In this section we turn to 12 crystals that contain arsenic, whose density, volume per atom and band gap were calculated with PBEsol using Quantum ESPRESSO and are set out in the table below.

```
crystal,structure,density (g/cm³),volume per atom (Å³),band gap (eV)
NaFeAs,P4/nmm,4.96,17.1,0.00
V3Al3As8,P-6,4.39,22.5,0.00
GaTlAsP,Ima2,6.36,24.8,0.00
Ca3SbAs,Pm-3m,3.31,31.8,0.43
Al2InAsP2,I-4m2,3.71,22.8,1.41
GaAl3As4,R3m,4.10,22.8,1.17
B2SbAs,Pm,5.76,15.7,0.64
CoAs,NiAs type,8.37,13.3,0.00
Al2InAs3,P3m1,4.43,24.6,0.77
GaIn3As3P,Amm2,5.33,26.1,0.00
AlGa3AsP3,Cm,4.03,20.8,1.32
Al2In2BAs5,Cm,4.91,22.6,0.34
```

The band gap and the density tend to run in opposite directions: where the band gap is larger, the density is mostly lower. Compare B2SbAs and V3Al3As8. Although the band gap of B2SbAs is larger (0.64 eV against 0.00 eV), its density (5.76 g/cm³) is higher than the 4.39 g/cm³ of V3Al3As8. The tendency is broken as well by GaAl3As4 and Ca3SbAs. Of the two, GaAl3As4 has the larger band gap (1.17 eV against 0.43 eV), whereas its density is higher: 4.10 g/cm³ for GaAl3As4 and 3.31 g/cm³ for Ca3SbAs. The 6 crystals that contain aluminium have a mean band gap of 0.83 eV, whereas the others average 0.18 eV.